# Calculated volume per atom and effective hole mass of crystals of four elements

The following table reports the volume per atom and effective hole mass of 18 crystals of four elements. All values were computed at the revPBE level with SIESTA.

| crystal | volume per atom (Å³) | hole mass (mₑ) |
|---|---|---|
| MgZnSi2O6 (Cm) | 10.01 | 3.40 |
| MgTiAl2O6 (R-3) | 10.39 | 0.95 |
| AlGaIn2O6 (R3) | 11.31 | 1.74 |
| ZnInSiN3 (Cc) | 12.43 | 0.83 |
| ScAlGa2N4 (P-42m) | 12.44 | 1.68 |
| SrTi2PbO6 (P4/mmm) | 12.61 | 0.52 |
| RbLiTa2O6 (Amm2) | 13.29 | 1.61 |
| CdSi2PbO7 (C2) | 13.43 | 1.90 |
| BaTi3Pb2O9 (P3m1) | 13.47 | 1.59 |
| ZrTi2Pb3O9 (Cmmm) | 13.53 | 0.52 |
| Ba2Ti3PbO9 (P3m1) | 13.68 | 1.55 |
| Ba2TiPbO6 (Fm-3m) | 15.08 | 1.29 |
| LiCrAsBr (P3m1) | 20.50 | 1.04 |
| BeCd2HgS4 (Pm) | 23.46 | 0.36 |
| Ga2InAsP2 (Imm2) | 24.54 | 0.09 |
| Cd4Pb2TeS5 (P3m1) | 31.02 | 1.27 |
| LaCuAsCl (R3m) | 35.55 | 1.69 |
| LaCuSbCl (R3m) | 39.79 | 1.80 |

Of all entries, MgZnSi2O6 shows the largest effective hole mass, 3.40 mₑ, and Ga2InAsP2 the smallest, 0.09 mₑ. We find no systematic dependence of the effective hole mass on the volume per atom among these crystals. A similar volume per atom does not imply a similar effective hole mass, as CdSi2PbO7 (13.43 Å³, 1.90 mₑ) and ZrTi2Pb3O9 (13.53 Å³, 0.52 mₑ) show. A slight overestimate of the volume is usual for revPBE, and the densities are correspondingly slightly underestimated.